The table below lists 17 films with (110) faces together with their mean nearest-neighbour distance and surface energy, all of which were calculated with PET-OMat-S+D3(BJ) in UPET 0.3.1.

```
crystal        crystal structure    film  mean nearest-neighbour distance (Å)  surface energy (J/m²)
CaB6(110)                  Pm-3m  14.7 Å                                 1.84                   3.19
ZrPtSi(110)         half-Heusler   4.3 Å                                 2.53                   2.26
ZrO2(110)               I4_1/amd   4.2 Å                                 1.98                   1.93
BAs(110)             zinc blende  20.4 Å                                 2.05                   1.91
LuNiP(110)          half-Heusler  10.2 Å                                 2.43                   1.86
ZnO(110)             zinc blende   6.5 Å                                 1.92                   1.21
In2Ge2O7(110)               C2/m  16.0 Å                                 1.84                   1.02
GaAlAs2(110)               I-42d  18.0 Å                                 2.45                   0.89
ZnTe(110)            zinc blende  10.9 Å                                 2.61                   0.46
CdSe(110)            zinc blende  11.0 Å                                 2.62                   0.46
InAgSe2(110)               I-42d   8.6 Å                                 2.58                   0.46
HgSe(110)            zinc blende  15.5 Å                                 2.64                   0.31
RbCl(110)              CsCl type   8.2 Å                                 3.39                   0.29
CsCl(110)              rock salt  22.5 Å                                 3.44                   0.26
RbBr(110)              CsCl type  14.4 Å                                 3.55                   0.26
HgTe(110)            zinc blende   9.2 Å                                 2.78                   0.25
CuCl(110)            zinc blende   9.4 Å                                 2.26                   0.22
```

The table suggests that the surface energy runs against the mean nearest-neighbour distance, so that a larger mean nearest-neighbour distance generally goes along with a lower surface energy. CdSe(110) and CuCl(110) run against this tendency. CdSe(110) has the larger mean nearest-neighbour distance (2.62 Å against 2.26 Å), while its surface energy of 0.46 J/m² is higher than the 0.22 J/m² of CuCl(110). A further exception is ZrPtSi(110): its mean nearest-neighbour distance of 2.53 Å is larger than the 1.84 Å of In2Ge2O7(110), yet its surface energy, 2.26 J/m², is higher than that of In2Ge2O7(110), 1.02 J/m². ZrPtSi(110) and InAgSe2(110) have nearly the same mean nearest-neighbour distance, 2.53 Å and 2.58 Å, yet their surface energy differs clearly, at 2.26 J/m² and 0.46 J/m² respectively.